A table of maximum atomic spin moment, band gap on the k-point mesh and volume per atom for crystals that contain cobalt

Using PBE+U as implemented in VASP 6.6.1, we computed the maximum atomic spin moment, band gap on the k-point mesh and volume per atom of 14 crystals that contain cobalt, and the table shows them side by side. Gaps under 0.1 eV are given as zero.

```
crystal               max. spin moment of an atom (μB)  gap on the k-point mesh (eV)  volume per atom (Å³)
Li14MnCoO9 (P3)                                    4.5                           2.9                  9.49
Zn4Fe3CoO8 (C2/m)                                  3.7                           0.8                 10.33
Na7V2Co3O12 (C2)                                   2.7                           0.0                 11.00
TiZnCoO4 (P4_122)                                  2.7                           1.8                 11.07
Ca6CrCo3O12 (R32)                                  2.9                           1.5                 11.34
CoWO3F (P2_1/c)                                    2.7                           2.1                 11.61
Mn2CoCu3O6 (C2/m)                                  4.0                           0.0                 11.85
ZnCo7O8 (Cm)                                       2.6                           1.0                 12.19
TlCo3O4 (I4/m)                                     2.6                           0.4                 13.36
LiCoAgF4 (P2)                                      2.8                           2.0                 13.51
EuZn12Co (Fm-3c)                                   6.7                           0.0                 16.18
CsK2Co2F9 (P6_3/mmc)                               3.2                           1.7                 16.94
EuCoGe (Pnma)                                      6.7                           0.0                 19.00
Rb2Co2Bi2O7 (C2/m)                                 2.9                           1.3                 20.70
```

The 10 crystals that contain oxygen have a mean maximum atomic spin moment of 3.1 μB, against 4.8 μB for the rest. Knowing the band gap on the k-point mesh of a crystal here says little about its maximum atomic spin moment.